I calculated the mean nearest-neighbour distance, ionisation energy, band gap and electron affinity of 9 films with (010) faces with PBEsol, using Quantum ESPRESSO, and the values are collected below.

```
crystal          crystal structure                     film  mean nearest-neighbour distance (Å)  ionisation energy (eV)  band gap (eV)  electron affinity (eV)
Li2NbSbO6(010)                Amm2                    6.6 Å                                1.876                    7.82           2.28                     5.5
GaIn2SbAs2(010)               Imm2                   12.9 Å                                2.552                    4.57           0.52                     4.0
YScIn2N4(010)                   Cm                    6.6 Å                                2.138                    4.13           0.32                     3.8
Bi2O3(010)                  P2_1/c                    4.0 Å                                2.104                    5.33           3.06                     2.3
Al2GaAsP2(010)                   –  12 Å, As at the surface                                2.359                    5.28           1.00                     4.3
ZrTiO4(010)                     Pc                    5.0 Å                                1.902                    7.70           3.29                     4.4
TiO2(010)                     Pbcn                    8.2 Å                                1.835                    7.19           2.68                     4.5
Sr3As4(010)                   Fdd2                    8.9 Å                                2.753                    3.32           0.65                     2.7
Sb4Te3Se3(010)                C2/m                    6.2 Å                                2.748                    4.77           0.00                     4.7
```

- Broadly, the ionisation energy falls as the mean nearest-neighbour distance rises across the table, though not in every case.
- Sb4Te3Se3(010) and YScIn2N4(010) go against this. Sb4Te3Se3(010) has the larger mean nearest-neighbour distance of the two (2.748 Å against 2.138 Å), but its ionisation energy of 4.77 eV is higher than the 4.13 eV of YScIn2N4(010).
- Of all entries, Li2NbSbO6(010) shows the highest ionisation energy, at 7.82 eV, while the lowest ionisation energy belongs to Sr3As4(010), at 3.32 eV.
- Averaged over the 4 crystals that contain oxygen, the ionisation energy is 7.01 eV, against 4.41 eV for the rest.